Below are the lattice parameter a and density of 8 crystals with the rock-salt structure that contain bismuth. None of these numbers are measured. They come from MACE-MPA-0 calculations done in MACE 0.3.16.

| crystal | a (Å) | density (g/cm³) |
|---|---|---|
| LaBi | 6.6754 | 7.8 |
| BiTe | 6.5036 | 8.1 |
| DyBi | 6.3331 | 9.7 |
| ErBi | 6.2942 | 10.0 |
| LuBi | 6.2076 | 10.7 |
| TiBi | 5.7215 | 9.1 |
| PdBi | 5.7203 | 11.2 |
| NiBi | 5.4691 | 10.9 |

Looking at the lattice parameter a, the range runs from 5.4691 Å for NiBi up to 6.6754 Å for LaBi. On the whole, the density goes down as the lattice parameter a goes up: where the lattice parameter a is larger, the density is usually lower. The trend does not hold everywhere. ErBi has a larger lattice parameter a than TiBi (6.2942 Å vs. 5.7215 Å), and still its density (10.0 g/cm³) is higher than that of TiBi (9.1 g/cm³). With lattice parameters a of 5.7215 Å and 5.7203 Å, TiBi and PdBi are very close in lattice parameter a. Their densities, 9.1 g/cm³ and 11.2 g/cm³, are not.